Listed below are the minimum direct gap and effective electron mass of 20 crystals of four elements, as calculated with LDA in GPAW. All calculations start from structures relaxed beforehand with PBE. No calculation is involved in the mean atomic mass. It is fixed by the formula.

| crystal | structure | mean atomic mass (u) | minimum direct gap (eV) | electron mass (mₑ) |
|---|---|---|---|---|
| CaLiInF6 | P-31c | 30.65 | 5.27 | 0.65 |
| Y2SiGeO7 | Cm | 35.50 | 4.23 | 0.47 |
| BaSrZr2O6 | Amm2 | 50.34 | 3.42 | 0.52 |
| Li2WGeO6 | R-3 | 36.63 | 2.98 | 0.83 |
| Li2TaNbO6 | R-3 | 38.37 | 2.87 | 0.61 |
| ScTa2AlO8 | Imm2 | 46.82 | 2.58 | 0.88 |
| Li2TaNbO6 | P4/m | 38.37 | 2.30 | 0.44 |
| TiSnPb2O6 | P4/mmm | 67.70 | 2.14 | 0.30 |
| Li2NbBiO6 | R-3 | 41.18 | 1.54 | 0.75 |
| Al4Te2SeS | Pm | 59.27 | 1.45 | 0.58 |
| Hf2SiGeO8 | Cmmm | 48.81 | 1.36 | 0.39 |
| TaPbAsO6 | P312 | 62.12 | 1.35 | 0.50 |
| CaHgGeSe3 | P-6 | 91.70 | 1.30 | 1.49 |
| LiInTeSe | I2_12_12_1 | 82.08 | 1.25 | 0.18 |
| AlBSbAs | R3m | 58.62 | 1.05 | 0.33 |
| Li4PbSe2I2 | P4/mmm | 71.86 | 0.76 | 0.27 |
| Sc2Ga3InN6 | Amm2 | 41.50 | 0.73 | 0.13 |
| RbCdGeAs2 | P-1 | 84.07 | 0.62 | 0.30 |
| SiGePbN4 | Pm | 51.99 | 0.50 | 0.25 |
| ScGa3In4N8 | Pm | 51.59 | 0.48 | 0.09 |

Looking at the effective electron mass column, the values range from 0.09 mₑ for ScGa3In4N8 up to 1.49 mₑ for CaHgGeSe3. On the whole, a larger effective electron mass tends to come with a larger minimum direct gap. CaHgGeSe3 and Y2SiGeO7 go against this tendency. With an effective electron mass of 1.49 mₑ, CaHgGeSe3 is above Y2SiGeO7 (0.47 mₑ), while the minimum direct gap of CaHgGeSe3, 1.30 eV, is smaller than that of Y2SiGeO7, 4.23 eV.